The following table contains calculated values of the mean nearest-neighbour distance, density and formation energy for 15 crystals of two elements. The calculations were carried out in UPET 0.3.1 with PET-OMat-S. Unlike the other columns, the mean atomic mass was not calculated but derived from the formula.

| crystal | mean nearest-neighbour distance (Å) | density (g/cm³) | formation energy (eV/atom) | mean atomic mass (u) |
|---|---|---|---|---|
| TiTa2 (P-3m1) | 2.8235 | 12.68 | 0.0417 | 136.6 |
| ZrPt (Cmcm) | 2.7673 | 12.32 | -1.1076 | 143.2 |
| NiRu2 (P-3m1) | 2.6192 | 11.10 | 0.1495 | 86.9 |
| Nb3Bi (Pm-3n) | 2.7780 | 10.30 | 0.0558 | 121.9 |
| Lu5Sn3 (P6_3/mcm) | 3.0518 | 9.63 | -0.6750 | 153.9 |
| NbMo2 (P-3m1) | 2.7689 | 9.54 | -0.0721 | 94.9 |
| Nb3Sn (Cu3Au type) | 2.9972 | 8.67 | -0.0903 | 99.4 |
| TiRh (CsCl type) | 2.6906 | 8.35 | -0.7205 | 75.4 |
| Fe7Ni (C2/m) | 2.4570 | 8.13 | 0.0059 | 56.2 |
| GeSn5 (P3m1) | 2.7862 | 5.33 | 0.0300 | 111.0 |
| ZrSi (NiAs type) | 2.7562 | 4.77 | -0.4965 | 59.7 |
| SiGe (R3m) | 2.4059 | 3.81 | 0.0207 | 50.4 |
| Al7Cu (P-6m2) | 2.7397 | 3.32 | 0.0027 | 31.6 |
| Si11Ge (C2) | 2.3697 | 2.56 | 0.0048 | 31.8 |
| CaC2 (I4/mmm) | 1.6964 | 2.20 | -0.0761 | 21.4 |

The largest mean nearest-neighbour distance in the table is found for Lu5Sn3 (3.0518 Å), the smallest for CaC2 (1.6964 Å). Crystals with a larger mean nearest-neighbour distance mostly have a higher mean atomic mass as well. Nb3Sn and ZrPt run against this tendency. Although Nb3Sn has the larger mean nearest-neighbour distance (2.9972 Å, compared with 2.7673 Å for ZrPt), its mean atomic mass of 99.4 u is lower than the 143.2 u of ZrPt. Although the mean nearest-neighbour distance of Nb3Bi (2.7780 Å) is close to that of ZrSi (2.7562 Å), their mean atomic mass differs clearly: 121.9 u against 59.7 u.